# Computed distance to the site's neighbours and change in volume per atom for point defects in crystals that contain platinum

Each of the 13 point defects in crystals that contain platinum below is given with its distance to the site's neighbours and change in volume per atom. These were calculated with PBE in Quantum ESPRESSO 7.5.

```json
[
  {"crystal": "Na2PtO3", "crystal structure": "Fddd", "defect": "Ga-doped, cell of 24 atoms", "mean distance to neighbours (Å)": 2.0732, "change in volume (%)": -0.74},
  {"crystal": "TiPtSi", "crystal structure": "half-Heusler", "defect": "Cu-doped, cell of 24 atoms", "mean distance to neighbours (Å)": 2.4997, "change in volume (%)": -1.13},
  {"crystal": "HfPtSi", "crystal structure": "half-Heusler", "defect": "12.5% Co", "mean distance to neighbours (Å)": 2.5279, "change in volume (%)": -1.69},
  {"crystal": "LaPt2Si2", "crystal structure": "P4/nmm", "defect": "12.5% Pd", "mean distance to neighbours (Å)": 2.5393, "change in volume (%)": 0.03},
  {"crystal": "BaPt5", "crystal structure": "P6/mmm", "defect": "3.33% Zn", "mean distance to neighbours (Å)": 2.6906, "change in volume (%)": -0.13},
  {"crystal": "Hf2NiPtGe2", "crystal structure": "P-4m2", "defect": "Au-doped, cell of 24 atoms", "mean distance to neighbours (Å)": 2.7040, "change in volume (%)": 2.48},
  {"crystal": "PdPtSiGe", "crystal structure": "P2_1/m", "defect": "25% Cu", "mean distance to neighbours (Å)": 2.7148, "change in volume (%)": -0.77},
  {"crystal": "Al4CuPt3", "crystal structure": "R3", "defect": "25% Cd", "mean distance to neighbours (Å)": 2.7427, "change in volume (%)": 5.86},
  {"crystal": "PtIr3", "crystal structure": "Cmmm", "defect": "Au-doped, cell of 32 atoms", "mean distance to neighbours (Å)": 2.7809, "change in volume (%)": 0.41},
  {"crystal": "PtIr6", "crystal structure": "R-3m", "defect": "16.7% In", "mean distance to neighbours (Å)": 2.8330, "change in volume (%)": 4.99},
  {"crystal": "PtBi2", "crystal structure": "P31m", "defect": "Au-doped, cell of 27 atoms", "mean distance to neighbours (Å)": 2.9593, "change in volume (%)": 0.32},
  {"crystal": "Pt4Si3Ge", "crystal structure": "Pm", "defect": "16.7% Bi, −3% biaxial strain in the (001) plane", "mean distance to neighbours (Å)": 3.0182, "change in volume (%)": 14.10},
  {"crystal": "Na2Pt", "crystal structure": "Cmcm", "defect": "Ag-doped, +1.5% biaxial strain in the (10-10) plane, cell of 24 atoms", "mean distance to neighbours (Å)": 3.2455, "change in volume (%)": 0.86}
]
```

A larger distance to the site's neighbours goes with a larger change in volume per atom in most cases here. PdPtSiGe with 25% Cu and LaPt2Si2 with 12.5% Pd go against this. The distance to the site's neighbours of PdPtSiGe with 25% Cu is larger, 2.7148 Å against 2.5393 Å. Yet its change in volume per atom is smaller, -0.77 % against 0.03 %.

Au-doped PtBi2 and Au-doped Hf2NiPtGe2 break the tendency too. Au-doped PtBi2 has the larger distance to the site's neighbours, 2.9593 Å against 2.7040 Å. Yet its change in volume per atom is smaller: 0.32 % against 2.48 %. Of these crystals, Pt4Si3Ge with 16.7% Bi has the largest change in volume per atom, at 14.10 %. HfPtSi with 12.5% Co has the smallest change in volume per atom, at -1.69 %.